Each row of the table corresponds to one of 6 crystals that contain zinc and gives its c-axis lattice thermal conductivity at 300 K and minimum direct gap. The values were calculated with PBEsol using the unnamed code.

<table>
<tr><th>crystal</th><th>structure</th><th>c-axis lattice thermal conductivity at 300 K (W/(m K))</th><th>minimum direct gap (eV)</th></tr>
<tr><td>Zn4Te2SeS</td><td>P3m1</td><td>6.47</td><td>0.444</td></tr>
<tr><td>Zn3BeSeS3</td><td>R3m</td><td>17.50</td><td>2.354</td></tr>
<tr><td>ZnCd2Se3</td><td>P3m1</td><td>5.25</td><td>0.550</td></tr>
<tr><td>MgZn3SeS3</td><td>R3m</td><td>14.16</td><td>1.977</td></tr>
<tr><td>ZnCd2Te3</td><td>P3m1</td><td>4.67</td><td>0.660</td></tr>
<tr><td>ZnCd2S3</td><td>P3m1</td><td>8.95</td><td>1.152</td></tr>
</table>

Across the table, crystals with a larger minimum direct gap tend to have a higher c-axis lattice thermal conductivity at 300 K as well, although the trend is not strict. An example that runs the other way is ZnCd2Te3, whose minimum direct gap of 0.660 eV is larger than the 0.444 eV of Zn4Te2SeS, while its c-axis lattice thermal conductivity at 300 K, 4.67 W/(m K), is lower than the 6.47 W/(m K) found for Zn4Te2SeS. In the series ZnCd2S3 1.152 eV, ZnCd2Se3 0.550 eV, ZnCd2Te3 0.660 eV, where only one element changes as it moves down its group, the minimum direct gap does not change in one direction throughout. The minimum direct gap is largest for Zn3BeSeS3, with 2.354 eV, and smallest for Zn4Te2SeS, with 0.444 eV. The mean minimum direct gap is 0.787 eV among the 3 crystals that contain cadmium and 1.592 eV among the rest.